## Calculated longitudinal speed of sound and estimated Vickers hardness of crystals of space group Amm2

We ran PET-MAD-S 1.6+D3(BJ) calculations in UPET 0.3.1 for 7 crystals of space group Amm2 and report their longitudinal speed of sound and estimated Vickers hardness in the following table.

| crystal | longitudinal speed of sound (km/s) | estimated Vickers hardness (GPa) |
|---|---|---|
| Al2In2SbP3 | 5.1 | 5 |
| AlGaB2N4 | 10.8 | 28 |
| In4SbAs3 | 3.8 | 3 |
| GaInAs2 | 4.3 | 5 |
| Al4SbAs3 | 5.3 | 5 |
| In4SbP3 | 4.3 | 4 |
| Ga4SbAs3 | 4.5 | 6 |

The longitudinal speed of sound ranges from 3.8 km/s for In4SbAs3 to 10.8 km/s for AlGaB2N4. As a rule, the longitudinal speed of sound tends to be higher where the estimated Vickers hardness is higher. Against the tendency, the longitudinal speed of sound of Ga4SbAs3 is lower than that of Al4SbAs3 (4.5 km/s against 5.3 km/s), even though Ga4SbAs3 has the higher estimated Vickers hardness (6 GPa against 5 GPa).